Listed here are ionisation energy and band gap for 7 films that contain silicon. They were obtained from calculations with CP2K at the PBE+D3(BJ) level. Structures were taken from a prior relaxation with PBE.

```
crystal        crystal structure    film  ionisation energy (eV)  band gap (eV)
Si3C(11-20)                 P3m1   3.4 Å                    4.74            0.2
SiPbC2(11-20)               P3m1   3.4 Å                    4.98            0.8
Si3N4(0001)               P6_3/m   4.4 Å                    6.04            1.4
SnSiO4(100)                 P2_1   9.3 Å                    8.09            2.6
MgSiO3(001)                 C2/m   5.6 Å                    6.55            2.6
MgSiN2(010)               Pna2_1  13.0 Å                    5.61            3.0
SiO2(110)                    I-4  12.5 Å                    8.13            3.7
```

At the upper end of the band gap range is SiO2(110) with 3.7 eV. At the lower end is Si3C(11-20) with 0.2 eV. The ionisation energy and the band gap broadly rise together: a higher ionisation energy usually comes with a larger band gap. SnSiO4(100) and MgSiN2(010) do not follow this tendency. SnSiO4(100) has the higher ionisation energy (8.09 eV against 5.61 eV), but its band gap (2.6 eV) is smaller than that of MgSiN2(010) (3.0 eV).